The table lists 6 films with (110) faces. For each, it gives the minimum direct gap, electron affinity and surface energy. All values were calculated with PBE+D3(BJ) in VASP.

```json
[
  {"crystal": "AlN(110)", "crystal structure": "rock salt", "film": "8.6 Å", "minimum direct gap (eV)": 1.010, "electron affinity (eV)": 3.478, "surface energy (J/m²)": 3.8},
  {"crystal": "GaAs(110)", "crystal structure": "zinc blende", "film": "8.0 Å", "minimum direct gap (eV)": 1.215, "electron affinity (eV)": 3.922, "surface energy (J/m²)": 0.8},
  {"crystal": "AlSb(110)", "crystal structure": "zinc blende", "film": "19.5 Å", "minimum direct gap (eV)": 1.236, "electron affinity (eV)": 4.185, "surface energy (J/m²)": 0.8},
  {"crystal": "ZnS(110)", "crystal structure": "zinc blende", "film": "9.5 Å", "minimum direct gap (eV)": 2.418, "electron affinity (eV)": 3.598, "surface energy (J/m²)": 0.7},
  {"crystal": "ZnTe(110)", "crystal structure": "zinc blende", "film": "10.9 Å", "minimum direct gap (eV)": 1.713, "electron affinity (eV)": 3.408, "surface energy (J/m²)": 0.5},
  {"crystal": "LiCl(110)", "crystal structure": "rock salt", "film": "3.6 Å", "minimum direct gap (eV)": 5.191, "electron affinity (eV)": 1.811, "surface energy (J/m²)": 0.4}
]
```

LiCl(110) has the largest minimum direct gap in the table, at 5.191 eV. AlN(110) has the smallest, at 1.010 eV. There is an inverse trend here. Where the minimum direct gap is larger, the surface energy is mostly lower. An exception is ZnS(110) compared with ZnTe(110). Its minimum direct gap is larger: 2.418 eV versus 1.713 eV. Its surface energy is higher: 0.7 J/m² versus 0.5 J/m².